Calculated elastic constant C12, elastic constant C11, volume per atom and elastic constant C44 for 6 crystals that contain antimony (PBEsol, GPAW).

| crystal | structure | C12 (GPa) | C11 (GPa) | volume per atom (Å³) | C44 (GPa) |
|---|---|---|---|---|---|
| K2NbSbO6 | Fm-3m | 71.2 | 387 | 12.506 | 99.9 |
| Fe3Sb | Cu3Au type | 113.7 | 163 | 13.376 | 77.8 |
| KLi2Sb | Heusler | 10.7 | 59 | 22.587 | 13.6 |
| Al4SbAs3 | I-42m | 50.4 | 100 | 24.386 | 46.8 |
| Al2InSb3 | I-4m2 | 21.2 | 89 | 30.708 | 33.4 |
| K3Sb | Fm-3m | 12.6 | 17 | 36.650 | 15.2 |

On the whole, crystals with a larger volume per atom have a lower elastic constant C11, though not without exception. Compare Al4SbAs3 with KLi2Sb: Al4SbAs3 has the larger volume per atom (24.386 Å³ against 22.587 Å³) but the higher elastic constant C11 (100 GPa against 59 GPa).